Band gap and minimum optical phonon frequency of crystals of space group R3m

Below are band gap and minimum optical phonon frequency of 15 crystals of space group R3m. They come from PBEsol calculations run in GPAW. Unlike the other columns, the mean atomic mass follows from the formula and was not calculated.

| crystal | band gap (eV) | mean atomic mass (u) | min. optical phonon at Γ (cm⁻¹) |
|---|---|---|---|
| MgPbSe2 | 1.09 | 97 | 18.7 |
| HgCdTe2 | 0.00 | 142 | 24.0 |
| CdHgSeS | 0.00 | 106 | 28.4 |
| LiInTe2 | 0.00 | 94 | 28.8 |
| CdHgS2 | 0.15 | 94 | 31.1 |
| MgHgSe2 | 0.28 | 96 | 32.0 |
| MnCdTeSe | 0.29 | 93 | 35.0 |
| CdSnBiP | 0.00 | 118 | 36.3 |
| Mg2TeSe | 1.68 | 64 | 43.9 |
| AlInSbAs | 0.00 | 85 | 44.3 |
| Al2BiAs | 0.00 | 84 | 45.0 |
| Ge3C | 0.00 | 57 | 76.3 |
| MgSnN2 | 0.00 | 43 | 119.1 |
| ZrSiC2 | 0.95 | 36 | 128.5 |
| NbSiC2 | 0.00 | 36 | 136.9 |

- The highest minimum optical phonon frequency belongs to NbSiC2. The lowest belongs to MgPbSe2.
- Crystals with a higher minimum optical phonon frequency mostly have a lower mean atomic mass.
- The tendency does not hold for CdSnBiP and LiInTe2. CdSnBiP has a higher minimum optical phonon frequency (36.3 cm⁻¹ vs. 28.8 cm⁻¹). Its mean atomic mass is nonetheless higher (118 u vs. 94 u).